For 14 films that contain manganese, the table gives the work function, density of states near the Fermi level and net spin moment per atom. These values come from calculations with LDA, carried out in VASP. Before these calculations, the structures had been relaxed with a different method, PBEsol.

<table>
<tr><th>crystal</th><th>crystal structure</th><th>film</th><th>work function (eV)</th><th>DOS within 0.2 eV of the Fermi level (states/eV per atom)</th><th>net moment per atom (μB)</th></tr>
<tr><td>MnPd(110)</td><td>CsCl type</td><td>17.4 Å</td><td>4.85</td><td>0.58</td><td>2.18</td></tr>
<tr><td>MnBi(11-20)</td><td>NiAs type</td><td>8.4 Å</td><td>4.43</td><td>0.73</td><td>1.70</td></tr>
<tr><td>MnFeTe2(10-10)</td><td>P-3m1</td><td>10.6 Å</td><td>4.84</td><td>0.84</td><td>1.16</td></tr>
<tr><td>Mn5Pd3Pt2Ge5(10-10)</td><td>–</td><td>10 Å, Pt at the surface</td><td>5.03</td><td>0.56</td><td>1.14</td></tr>
<tr><td>MnPdGe(10-10)</td><td>–</td><td>10 Å, Pd at the surface</td><td>4.83</td><td>0.53</td><td>1.14</td></tr>
<tr><td>Mn2Co2SiGe(11-20)</td><td>P-6m2</td><td>7.9 Å</td><td>5.04</td><td>1.00</td><td>0.94</td></tr>
<tr><td>MnPdTe2(10-10)</td><td>P-3m1</td><td>14.3 Å</td><td>4.99</td><td>0.61</td><td>0.86</td></tr>
<tr><td>MnGe(001)</td><td>P2_13</td><td>9.4 Å</td><td>4.55</td><td>0.80</td><td>0.85</td></tr>
<tr><td>TaMn2Al(110)</td><td>Heusler</td><td>4.2 Å</td><td>4.72</td><td>0.89</td><td>0.72</td></tr>
<tr><td>MnSi(001)</td><td>P2_13</td><td>8.9 Å</td><td>4.57</td><td>0.74</td><td>0.71</td></tr>
<tr><td>Mn3Si(110)</td><td>Fm-3m</td><td>7.9 Å</td><td>5.15</td><td>1.39</td><td>0.65</td></tr>
<tr><td>LaMnSi2(001)</td><td>Cmcm</td><td>10.0 Å</td><td>3.91</td><td>0.67</td><td>0.49</td></tr>
<tr><td>Th5Mn4Pd6Si10(100)</td><td>–</td><td>10 Å, Mn at the surface</td><td>4.20</td><td>0.80</td><td>0.42</td></tr>
<tr><td>MnBe3(111)</td><td>Cu3Au type</td><td>7.4 Å</td><td>5.37</td><td>0.56</td><td>0.00</td></tr>
</table>

If we set the net spin moment per atom against the density of states near the Fermi level, no clear pattern emerges for these crystals. The mean density of states near the Fermi level is 0.92 states/eV per atom for the 5 crystals that contain silicon and 0.68 states/eV per atom for all the others.